Below are 9 crystals that contain magnesium with their formation energy and mean nearest-neighbour distance. All values come from r2SCAN calculations run in VASP.

| crystal | formation energy (eV/atom) | mean nearest-neighbour distance (Å) |
|---|---|---|
| La2MgO4 (I4/mmm) | −3.51 | 2.1321 |
| Mg5ZnO6 (P-6m2) | −2.75 | 2.0076 |
| MgMnO2 (P3m1) | −2.39 | 1.9937 |
| Mg3CdSe4 (Cm) | −1.29 | 2.5805 |
| Mg3Zn3Se5S (Cm) | −1.15 | 2.4523 |
| BaMg2As2 (P-3m1) | −1.14 | 2.8308 |
| Mg3Zn3P4 (P-43m) | −0.37 | 2.4940 |
| Mg2Bi (I4/mmm) | −0.01 | 3.2370 |
| Mg2AgGe (F-43m) | 0.07 | 2.9089 |

The mean nearest-neighbour distance and the formation energy tend to rise together: where the mean nearest-neighbour distance is larger, the formation energy is usually higher. The tendency does not hold for La2MgO4 and MgMnO2. With a mean nearest-neighbour distance of 2.1321 Å against 1.9937 Å, La2MgO4 still has a formation energy of −3.51 eV/atom, which is lower than the −2.39 eV/atom of MgMnO2. Across the table the formation energy ranges from −3.51 eV/atom for La2MgO4 to 0.07 eV/atom for Mg2AgGe.